Let's start with the table. It has 6 crystals that contain tin, and the effective electron mass and minimum direct gap for each come from calculations with r2SCAN in VASP 6.6.1. One thing to keep in mind: the structures were relaxed beforehand with a different method, rev-vdW-DF2.

<table>
<tr><th>crystal</th><th>structure</th><th>electron mass (mₑ)</th><th>minimum direct gap (eV)</th></tr>
<tr><td>Sr3SnI8</td><td>P3m1</td><td>0.451</td><td>2.41</td></tr>
<tr><td>ZnSnO2</td><td>C2/m</td><td>0.196</td><td>1.29</td></tr>
<tr><td>SnPbO2</td><td>Cmc2_1</td><td>0.287</td><td>2.01</td></tr>
<tr><td>Ca3SnI8</td><td>P3m1</td><td>0.435</td><td>2.53</td></tr>
<tr><td>Ge7SnSe8</td><td>Cm</td><td>0.228</td><td>1.11</td></tr>
<tr><td>Ba3SnI8</td><td>P3m1</td><td>0.516</td><td>2.27</td></tr>
</table>

So minimum direct gap and effective electron mass tend to rise together, and a larger minimum direct gap generally means a larger effective electron mass. If you compare Ca3SnI8 with Ba3SnI8, it goes against the trend. Ca3SnI8 has the larger minimum direct gap (2.53 eV against 2.27 eV), and still its effective electron mass (0.435 mₑ) is smaller than that of Ba3SnI8 (0.516 mₑ). Among these crystals, Ca3SnI8 has the largest minimum direct gap, 2.53 eV, while Ge7SnSe8 has the smallest, 1.11 eV. Take the 3 crystals that contain iodine. Their mean minimum direct gap is 2.40 eV. For the remaining crystals it's 1.47 eV.